**Density, bulk modulus and formation energy across crystals of three elements**

We ran LDA in the unnamed plane-wave code on 11 crystals of three elements. What came out is the density, bulk modulus and formation energy you see in the table. Don't count the mean atomic mass as a result. It comes from the formula alone.

| crystal | structure | density (g/cm³) | bulk modulus (GPa) | formation energy (eV/atom) | mean atomic mass (u) |
|---|---|---|---|---|---|
| FeNiPt2 | P4/mmm | 16.328 | 264 | −0.15 | 126.17 |
| ZnCd3Te4 | P-43m | 6.052 | 48 | −0.36 | 114.13 |
| In2AsP | R3m | 5.353 | 64 | −0.20 | 83.88 |
| Pd2AsP3 | P1 | 6.292 | 121 | −0.44 | 63.45 |
| AlNi2Mo | Heusler | 8.216 | 232 | −0.22 | 60.08 |
| Ti2AlMo | Heusler | 6.003 | 169 | −0.33 | 54.67 |
| Zn6SnO8 | Fm-3m | 6.908 | 169 | −1.59 | 42.60 |
| V2Mn2O7 | C2/m | 4.240 | 142 | −2.24 | 29.43 |
| YAl3N4 | Pm-3m | 4.652 | 223 | −1.24 | 28.23 |
| ScAlO3 | R-3 | 4.098 | 223 | −3.61 | 23.99 |
| B4PN3 | Cm | 3.393 | 297 | −0.79 | 14.53 |

For the formation energy, the two ends are FeNiPt2 at −0.15 eV/atom and ScAlO3 at −3.61 eV/atom. Put the formation energy next to the mean atomic mass. Mostly, when one goes up, so does the other. The trend isn't perfect. Compare B4PN3 with V2Mn2O7. Formation energy: −0.79 eV/atom and −2.24 eV/atom. Mean atomic mass: 14.53 u and 29.43 u. So B4PN3 has the higher formation energy, but its mean atomic mass is lower.